This table gives calculated volume per atom and density for 15 crystals that contain indium. The method is PBE, and the program is VASP. The mean atomic mass is not a calculated result. It follows directly from the formula.

```
crystal	structure	volume per atom (Å³)	density (g/cm³)	mean atomic mass (u)
ErInC	P4/mmm	18.7	8.705	98.0
In3O	Cu3Au type	22.1	6.765	90.1
In6O	Cm	24.8	6.739	100.7
In3P	P6/mmm	24.9	6.264	93.9
In3Sb2	P-3m1	31.8	6.148	117.6
InP	CsCl type	20.5	5.899	72.9
NbIn2P3	P4mm	20.2	5.704	69.2
In6Te	P6/mmm	34.1	5.675	116.6
In2Te2S	P-3m1	31.0	5.536	103.4
In2SiH2	I4/mmm	16.9	5.109	51.9
AlIn3Sb2N2	P-6m2	26.7	5.008	80.4
GaInSe	P6_3/mmc	29.8	4.898	87.8
In2SiH2	P-6m2	19.6	4.396	51.9
ZrInS3	cubic perovskite	23.5	4.264	60.4
In2H5	I4/mmm	18.8	2.969	33.5
```

In6Te has the largest volume per atom in the table, 34.1 Å³, and In2SiH2 (I4/mmm) has the smallest, at 16.9 Å³. Crystals with a larger volume per atom mostly have a higher mean atomic mass as well. ZrInS3 and ErInC go against the tendency. With 23.5 Å³ against 18.7 Å³, the volume per atom of ZrInS3 is larger, while its mean atomic mass, 60.4 u, is lower than that of ErInC, 98.0 u.